Crystals of space group P-3m1: minimum direct gap, formation energy and volume per atom

Calculations with PBEsol in VASP 6.6.1 give the minimum direct gap, formation energy and volume per atom of the 9 crystals of space group P-3m1 shown in the table.

```
crystal,minimum direct gap (eV),formation energy (eV/atom),volume per atom (Å³)
Na2AlGaO4,1.5,-1.9593,11.780
Sr3Hf2TiO9,2.9,-3.4050,13.072
BaZn2F6,4.2,-2.6594,13.692
W2MoO9,0.5,-2.1081,13.743
Ba3CaNb2O9,2.9,-3.0695,14.575
Rb2LiRhF6,2.2,-2.4013,15.234
Ba3SrBi2O9,0.4,-2.0726,16.508
TiGeO4,3.1,-2.3408,22.563
Ca3P2,1.7,-1.1291,25.297
```

Reading down the minimum direct gap column, the largest value is that of BaZn2F6, 4.2 eV, and the smallest value is that of Ba3SrBi2O9, 0.4 eV. A larger minimum direct gap mostly goes with a lower formation energy in this table. An exception: BaZn2F6 has a larger minimum direct gap than Sr3Hf2TiO9 (4.2 eV and 2.9 eV), but the formation energy of BaZn2F6, −2.6594 eV/atom, is higher than that of Sr3Hf2TiO9, −3.4050 eV/atom.